**Crystals of space group R3m: minimum optical phonon frequency and maximum zone-centre phonon frequency without LO shift**

For 13 crystals of space group R3m, minimum optical phonon frequency and maximum zone-centre phonon frequency without LO shift were calculated with UPET at the PET-MAD-S 1.6+D3(BJ) level, and the results are collected below.

```
crystal,min. optical phonon at Γ (cm⁻¹),"max. phonon at Γ, no LO shift (cm⁻¹)"
B7Sb4P3,60,790
YInN2,82,571
Al2GaIn2P5,44,462
Al2AsP,90,421
Al3GaSbAs3,46,382
Ga5SbAs2P2,41,377
AlGa3TlAs5,29,371
SnPbAsP,36,370
SnPbSbP,30,360
SnPbBiP,26,351
In5As3P2,32,328
ZnCdAsI,43,268
SbAsTe2S,27,217
```

Crystals with a higher minimum optical phonon frequency mostly have a higher maximum zone-centre phonon frequency without LO shift as well, though not in every case. The trend does not hold for ZnCdAsI and AlGa3TlAs5. Although ZnCdAsI has the higher minimum optical phonon frequency (43 cm⁻¹ against 29 cm⁻¹), its maximum zone-centre phonon frequency without LO shift is lower: 268 cm⁻¹ against 371 cm⁻¹. For SnPbAsP 36 cm⁻¹, SnPbSbP 30 cm⁻¹, SnPbBiP 26 cm⁻¹, the minimum optical phonon frequency decreases steadily as one element moves down its group.